## Crystals that contain oxygen: effective hole mass, effective electron mass and minimum direct gap

This table covers 16 crystals that contain oxygen. Their effective hole mass, effective electron mass and minimum direct gap were calculated with optB88-vdW using CP2K 2026.2. All structures were first relaxed with r2SCAN. Being fixed by the formula, the mean atomic mass is listed for reference and was not calculated.

| crystal | structure | hole mass (mₑ) | mean atomic mass (u) | electron mass (mₑ) | minimum direct gap (eV) |
|---|---|---|---|---|---|
| Ta2O5 | C2/c | 3.534 | 63 | 1.9 | 3.37 |
| Ti4Pb2O9F2 | C2/m | 2.147 | 46 | 1.7 | 2.61 |
| GeC3O8 | C2 | 2.069 | 20 | 0.9 | 4.45 |
| La2LuAlO6 | C2/m | 1.418 | 58 | 0.8 | 3.89 |
| LaSn2BiO6 | R-3 | 1.452 | 68 | 0.7 | 1.27 |
| NaCNO | R3m | 2.387 | 16 | 0.6 | 4.62 |
| ScGaSiGeO7 | P1 | 3.019 | 30 | 0.5 | 4.00 |
| La2LuAlO6 | P-6m2 | 2.142 | 58 | 0.4 | 3.55 |
| CdSnO2 | P2_1/m | 0.948 | 66 | 0.4 | 1.15 |
| HfSnO4 | P-42_1m | 1.780 | 60 | 0.4 | 2.77 |
| Mg4Zn3O7 | R-3m | 1.257 | 29 | 0.3 | 2.07 |
| BaCu2O2 | I4_1/amd | 0.919 | 59 | 0.3 | 1.30 |
| SnSiO4 | P-42_1m | 1.622 | 35 | 0.3 | 2.25 |
| HfSn3O8 | Cmmm | 1.672 | 55 | 0.3 | 1.96 |
| CaCu2O2 | I4_1/amd | 0.551 | 40 | 0.2 | 1.53 |
| GeSnO4 | P-42_1m | 1.548 | 43 | 0.2 | 1.18 |

In most cases, a crystal whose effective hole mass is larger also has a larger minimum direct gap. Compared with GeC3O8, Ta2O5 has a larger effective hole mass, 3.534 mₑ against 2.069 mₑ. Even so, its minimum direct gap of 3.37 eV is smaller than that of GeC3O8, 4.45 eV. Averaged over the 6 crystals that contain tin, the minimum direct gap is 1.76 eV, against 3.14 eV for the rest.

Calculations of this kind do not show whether all of these crystals can be made, and some exist only on paper.